The following 9 crystals that contain oxygen were calculated with PET-OMAD-S in UPET, and the table reports their volume per atom and density. The mean atomic mass given in the table is derived from the composition alone.

```
crystal     structure  volume per atom (Å³)  mean atomic mass (u)  density (g/cm³)
Nb2O5            Pmmn                 13.94                 37.97              4.5
LiBO2           I-42d                  7.16                 12.44              2.9
LaAgSO           P3m1                 21.39                 73.71              5.7
VRuO4          P2_1/c                  9.05                 36.00              6.6
CdSnO3            R-3                 13.01                 55.82              7.1
BaReO3         P6_3mc                 15.08                 74.31              8.2
RuSiO4           Cmmm                  9.11                 32.19              5.9
GeO2               C2                 19.57                 34.88              3.0
Ba3ZrRu2O9   P6_3/mmc                 13.63                 56.62              6.9
```

The highest density in the table belongs to BaReO3 (8.2 g/cm³), and the lowest to LiBO2 (2.9 g/cm³). There is a general tendency for the density to increase along with the mean atomic mass, with some departures from it. A case that does not fit is the comparison of Nb2O5 (mean atomic mass 37.97 u, density 4.5 g/cm³) with RuSiO4 (mean atomic mass 32.19 u, density 5.9 g/cm³), where the higher mean atomic mass is accompanied by a lower density. That Nb2O5 is less dense than RuSiO4 while having heavier atoms is explained by the room those atoms take up. The volume per atom is 13.94 Å³ for Nb2O5 and 9.11 Å³ for RuSiO4, and density is the ratio of mean atomic mass to volume per atom. Likewise, LaAgSO has a higher mean atomic mass than VRuO4 (73.71 u and 36.00 u, respectively), but a lower density (5.7 g/cm³ and 6.6 g/cm³). Although the atoms of LaAgSO are heavier, LaAgSO is the less dense of the two because they take up more room, with a volume per atom of 21.39 Å³ against 9.05 Å³ for VRuO4. Density is the mean atomic mass divided by the volume per atom, so the larger volume accounts for the difference. For LaAgSO the mean atomic mass is 73.71 u and the density 5.7 g/cm³. For BaReO3 the values are 74.31 u and 8.2 g/cm³, so only the density differs appreciably.